The table lists the formation energy, maximum atomic spin moment and volume per atom of 6 crystals that contain tungsten, calculated with PBE+U in VASP.

```
crystal    structure  formation energy (eV/atom)  max. spin moment of an atom (μB)  volume per atom (Å³)
Ba2EuWO6        C2/m                      −2.997                               6.7                  16.3
Eu3WC7          Cmcm                       0.378                               6.7                  15.4
EuWC2           Pnma                       0.108                               6.6                  14.7
Ba3Ni2WO9   P6_3/mmc                      −2.316                               1.6                  13.6
CrWO5           P4/n                      −1.939                               2.5                  13.0
V3WP4O20          P2                      −2.468                               0.6                  12.5
```

Among the crystals, the 3 that contain europium average 6.7 μB in maximum atomic spin moment, against 1.6 μB for the remainder. Where the volume per atom is larger, the maximum atomic spin moment is mostly larger too. Ba3Ni2WO9 departs from this tendency: its volume per atom is larger than that of CrWO5 (13.6 Å³ against 13.0 Å³), yet its maximum atomic spin moment is smaller (1.6 μB against 2.5 μB).